The following table collects the minimum direct gap, effective electron mass and maximum zone-centre phonon frequency without LO shift for 6 crystals that contain lithium. Every entry comes from a calculation with PBEsol+D3(BJ) in SIESTA.

```
crystal        structure  minimum direct gap (eV)  electron mass (mₑ)  max. phonon at Γ, no LO shift (cm⁻¹)
Li4SO              P-43m                      3.0                 0.4                                   764
Li3SbO4            P-43m                      3.6                 0.8                                   729
LiGaO2            P4/mmm                      1.0                 0.2                                   699
Li2CdSnS4          I-42m                      1.9                 0.2                                   450
LiCuS       half-Heusler                      1.2                 0.2                                   428
LiBiBr2Cl2          Cmmm                      2.7                 0.6                                   275
```

Now compare effective electron mass with minimum direct gap. On the whole, the crystals with a larger effective electron mass are also the ones whose minimum direct gap is larger. Compare LiBiBr2Cl2 and Li4SO. LiBiBr2Cl2 has the larger effective electron mass, 0.6 mₑ against 0.4 mₑ. But its minimum direct gap, 2.7 eV, is smaller than the 3.0 eV of Li4SO.